The following table gives bulk modulus and density for each of 14 crystals that contain nitrogen, as calculated at the PBE level in VASP. As PBE usually yields slightly larger volumes than measured, the resulting densities are slightly lower than measured ones.

<table>
<tr><th>crystal</th><th>structure</th><th>bulk modulus (GPa)</th><th>density (g/cm³)</th></tr>
<tr><td>Zn2PbN2</td><td>P-3m1</td><td>109</td><td>8.50</td></tr>
<tr><td>Ca3AsN</td><td>Pm-3m</td><td>61</td><td>3.20</td></tr>
<tr><td>GaInN2</td><td>P4/mmm</td><td>173</td><td>7.60</td></tr>
<tr><td>Al2BP2N</td><td>P3m1</td><td>109</td><td>2.71</td></tr>
<tr><td>V2SiS2N2</td><td>P-6m2</td><td>184</td><td>4.51</td></tr>
<tr><td>GaInN2</td><td>R-3m</td><td>178</td><td>7.74</td></tr>
<tr><td>ScAl2GaN4</td><td>P4mm</td><td>213</td><td>4.82</td></tr>
<tr><td>Sc4CN3</td><td>Pm-3m</td><td>186</td><td>4.10</td></tr>
<tr><td>AlWCN</td><td>P3m1</td><td>211</td><td>8.19</td></tr>
<tr><td>Al2InN3</td><td>Immm</td><td>210</td><td>5.79</td></tr>
<tr><td>YSc2InN4</td><td>P4mm</td><td>167</td><td>5.66</td></tr>
<tr><td>AlIn3N4</td><td>Pm-3m</td><td>176</td><td>7.34</td></tr>
<tr><td>YSc4N5</td><td>I4/m</td><td>187</td><td>4.61</td></tr>
<tr><td>Y2ScAlN4</td><td>R3m</td><td>179</td><td>5.14</td></tr>
</table>

At the upper end of the bulk modulus column stands ScAl2GaN4 with 213 GPa. At the lower end stands Ca3AsN with 61 GPa. Comparing the bulk modulus with the density across the table reveals no consistent pattern. ScAl2GaN4 and AlWCN have nearly the same bulk modulus (213 GPa and 211 GPa), but their density differs clearly: 4.82 g/cm³ against 8.19 g/cm³.